### Lithium-doped crystals: calculated change in volume per atom, distance to the site's neighbours and substitution energy

The change in volume per atom, distance to the site's neighbours and substitution energy given below for 9 lithium-doped crystals come from calculations with PBE in GPAW.

| crystal | crystal structure | defect | change in volume (%) | mean distance to neighbours (Å) | substitution energy (eV) |
|---|---|---|---|---|---|
| Ge3TeSeS | Cm | Li-doped, −1.5% biaxial strain in the (11-20) plane, cell of 24 atoms | -1.6 | 2.87 | -1.40 |
| GaMo3 | Pm-3n | Li-doped, cell of 32 atoms | -0.4 | 2.75 | 1.74 |
| Al4RhIr | I4/mmm | Li-doped, cell of 24 atoms | 0.2 | 2.62 | 2.30 |
| ZnSe | zinc blende | Li-doped, cell of 32 atoms | -0.2 | 2.50 | 0.15 |
| MgFeB4 | P6/mmm | Li-doped, cell of 24 atoms | -0.9 | 2.49 | -0.14 |
| Ca2ZnGe3H2 | Pm | Li-doped, cell of 32 atoms | 0.1 | 2.47 | 1.50 |
| Zn2CdS3 | R3 | Li-doped, cell of 24 atoms | -0.3 | 2.40 | 0.46 |
| FeCu2GeS4 | I-42m | Li-doped, cell of 32 atoms | 0.4 | 2.39 | -1.66 |
| Be5Al4Fe2 | C2/m | Li-doped, cell of 33 atoms | 1.3 | 2.29 | 1.02 |

As a rule, though not in every case, the crystals with a larger change in volume per atom are those with a smaller distance to the site's neighbours. Li-doped Al4RhIr and Li-doped Zn2CdS3 run against this tendency. Although the change in volume per atom of Li-doped Al4RhIr is larger, 0.2 % as against -0.3 %, its distance to the site's neighbours (2.62 Å) is larger than that of Li-doped Zn2CdS3 (2.40 Å). The distance to the site's neighbours is largest for Li-doped Ge3TeSeS (2.87 Å) and smallest for Li-doped Be5Al4Fe2 (2.29 Å). Averaged over the 3 crystals that contain iron, the distance to the site's neighbours is 2.39 Å, whereas the remaining crystals average 2.60 Å.